### Computed band gaps of crystals that contain oxygen

For 11 crystals that contain oxygen I computed band gaps at the rev-vdW-DF2 level in VASP 6.6.1. The table gives the values. I took the crystal structures from a previous relaxation with PBEsol. The mean atomic mass is given by the formula and was not part of the calculations.

```
crystal	mean atomic mass (u)	band gap (eV)
TiO2 (P2_1/c)	26.62	2.22
SiGeO4 (Cmmm)	27.45	2.98
V3O4 (Fd-3m)	30.97	0.00
TiCuO2 (R-3m)	35.85	0.00
NbCuO3 (R-3c)	40.89	0.34
Sr2ZrTiO6 (Pmm2)	41.03	2.57
MgOsO3 (R-3)	52.51	0.00
ZrHfO4 (Pc)	55.62	3.97
CsCuO (Cmcm)	70.82	1.10
Cs6Cl4O (R-3c)	86.84	2.08
SnPbTeO2 (I4mm)	97.10	0.00
```

I see no clear relation between the band gap and the mean atomic mass in this table.